**Calculated band gaps of crystals that contain potassium**

Below are calculated band gaps for 12 crystals that contain potassium. The values come from HSE06@PBE calculations run in GPAW 26.7.0. Before these calculations, all structures were relaxed with PBEsol. The column for mean atomic mass is derived from the formula alone.

\begin{tabular}{lrrr}
\hline
crystal & structure & band gap (eV) & mean atomic mass (u) \\
\hline
KNaGeF6 & F-43m & 8.365 & 27.6 \\
K2CaZnF6 & P4/mmm & 7.160 & 29.8 \\
KNaGa2O4 & P-1 & 4.679 & 33.2 \\
RbK2TaO8 & I-4 & 5.585 & 39.4 \\
KSbO3 & R-3 & 4.507 & 41.8 \\
KNaTa2O6 & Amm2 & 3.979 & 52.0 \\
KLaO2 & R-3m & 5.375 & 52.5 \\
K2BaS2 & P-3m1 & 3.718 & 55.9 \\
KSbS2 & C2/c & 2.033 & 56.2 \\
KLuS2 & R-3m & 3.321 & 69.5 \\
KInPI & R3m & 1.822 & 77.9 \\
KYHf2Se6 & Amm2 & 1.063 & 95.9 \\
\hline
\end{tabular}

- The largest band gap belongs to KNaGeF6 and the smallest band gap to KYHf2Se6.
- A higher mean atomic mass mostly goes with a smaller band gap.
- Compare KLaO2 and KSbO3: mean atomic mass 52.5 u and 41.8 u, band gap 5.375 eV and 4.507 eV. Despite the higher mean atomic mass, KLaO2 has the larger band gap.